Crystals of space group P-3m1: densities of states near the Fermi level

This table covers 10 crystals of space group P-3m1. The columns give densities of states near the Fermi level, calculated with r2SCAN+rVV10 in VASP 6.6.1. Before these calculations, the structures had been relaxed with rev-vdW-DF2. The column for mean atomic mass is not a result of the calculations. It is taken from the formula.

```
crystal     mean atomic mass (u)  DOS within 0.2 eV of the Fermi level (states/eV per atom)
Ti2PtSe2S4                 64.11                                                       0.11
FeI2                      103.21                                                       0.89
TiPtSe4                    93.14                                                       0.23
FeCl2                      42.25                                                       0.70
FeBr2                      71.88                                                       0.81
FeBN2                      23.67                                                       0.39
HfPt2Se6                  115.83                                                       0.09
Pt2SnTe6                  141.61                                                       0.44
AgAuB2C2                   58.41                                                       0.21
MoSnTe4                   120.84                                                       0.74
```

Here the mean atomic mass says little about the density of states near the Fermi level. No clear trend is seen. The crystals that contain selenium number 3. Their density of states near the Fermi level is 0.14 states/eV per atom on average, against 0.60 states/eV per atom for the others.